Exercise on point defects in crystals that contain barium: maximum shift of a host atom, outward shift of the neighbours, maximum gap near the Fermi level and defect formation energy

For this exercise we calculated the maximum shift of a host atom, outward shift of the neighbours, maximum gap near the Fermi level and defect formation energy of 12 point defects in crystals that contain barium with PBEsol, using VASP, and collected the results in the table.

```
crystal,crystal structure,defect,max. shift of a host atom (Å),mean outward shift of neighbours (Å),max. gap near the Fermi level (eV),defect formation energy (eV)
Ba2TlPCl2,P-6m2,"Cl-on-P antisite, cell of 24 atoms",0.643,0.153,0.66,-2.91
BaCu2Se2,I4/mmm,"Cu-on-Se antisite, cell of 25 atoms",0.395,-0.275,0.86,3.14
Ba2ZnO3,C2/c,"O vacancy (site 3 of 4), cell of 23 atoms",0.306,-0.255,1.44,4.17
BaCaW2O8,I-4,"O vacancy (site 1 of 2), cell of 23 atoms",0.257,0.144,2.45,5.49
BaTiO3,cubic perovskite,"Ti vacancy, cell of 34 atoms",0.211,0.209,2.44,14.33
BaSb2O6,P-31m,"O vacancy, cell of 26 atoms",0.205,-0.055,1.59,3.72
BaS3,P-42_1m,"Ba vacancy, cell of 31 atoms",0.173,0.024,1.44,1.57
BaSrTiO4,I4mm,"Ba-on-Sr antisite, cell of 35 atoms",0.077,0.049,1.88,0.31
Ba2SrP2O8,R-3m,"Sr-on-Ba antisite, cell of 26 atoms",0.076,-0.029,5.43,0.10
Ba2ZrTiO6,P4mm,"O vacancy (next to 2 Zr), cell of 29 atoms",0.068,0.034,2.12,6.67
Ba2TiSnO6,Fm-3m,"Sn-on-Ti antisite, cell of 40 atoms",0.058,0.058,2.62,4.82
BaSr2Hf3O9,P4/mmm,"Ba-on-Sr antisite, cell of 30 atoms",0.038,0.023,3.59,-0.05
```

Crystals with a larger maximum shift of a host atom mostly have a smaller maximum gap near the Fermi level, although this is a tendency rather than a strict rule. The tendency does not hold for the O vacancy in BaCaW2O8 and the Ba vacancy in BaS3. The maximum shift of a host atom of the O vacancy in BaCaW2O8 is larger, 0.257 Å against 0.173 Å, but its maximum gap near the Fermi level, 2.45 eV, is larger than that of the Ba vacancy in BaS3, 1.44 eV. Another case that goes against the trend involves the Ti vacancy in BaTiO3 and the Ba-on-Sr antisite in BaSrTiO4. Although the maximum shift of a host atom of the Ti vacancy in BaTiO3 (0.211 Å) is larger than that of the Ba-on-Sr antisite in BaSrTiO4 (0.077 Å), the maximum gap near the Fermi level of the Ti vacancy in BaTiO3 (2.44 eV) is larger than that of the Ba-on-Sr antisite in BaSrTiO4 (1.88 eV). Averaged over the 3 crystals that contain strontium, the maximum gap near the Fermi level is 3.63 eV. For the remaining crystals the average is 1.74 eV. The defect energies are for neutral defects, with atoms exchanged with the pure elements.